Calculated minimum direct gap and electron affinity for films with (010) faces

For 15 films with (010) faces we have calculated the minimum direct gap and electron affinity with HSE06@PBE, and the runs were done in GPAW. The results are tabulated below. The crystal structures had been relaxed beforehand with LDA.

```
crystal,crystal structure,film,minimum direct gap (eV),electron affinity (eV)
LaYO3(010),P2_1/m,7.5 Å,4.54,1.084
K2PtS2(010),Immm,6.9 Å,2.66,2.223
MgZn2S3(010),Cm,5.7 Å,3.81,2.755
Si2N2O(010),Cmc2_1,5.5 Å,4.24,3.155
ZrSi3O8(010),Cmmm,9.4 Å,4.53,3.373
AlIn2As2P(010),Cm,4.1 Å,2.48,3.385
ZrPbS3(010),Pnma,5.6 Å,2.61,3.471
SiGeN2O(010),Cc,11.2 Å,3.90,3.605
GaIn2AsP2(010),Imm2,12.2 Å,1.69,3.647
AlIn3As4(010),Cm,8.4 Å,1.74,3.651
ZnCd2SeS2(010),Cm,8.0 Å,2.79,3.698
HfSnS3(010),Pnma,5.5 Å,2.46,3.734
LiSbSe2(010),Cm,5.6 Å,0.54,4.218
ZnHg2Te2Se(010),–,"13 Å, Se at the surface",1.13,4.230
Al2In2As3P(010),Cm,6.1 Å,1.14,4.589
```

- Where the electron affinity is larger, the minimum direct gap is mostly smaller, though not in every case.
- ZrSi3O8(010) goes against this: its electron affinity is larger than that of K2PtS2(010) (3.373 eV against 2.223 eV), yet its minimum direct gap is larger (4.53 eV against 2.66 eV).
- Nearly matching electron affinity values, 3.605 eV for SiGeN2O(010) and 3.651 eV for AlIn3As4(010), sit alongside a clear difference in minimum direct gap, 3.90 eV against 1.74 eV.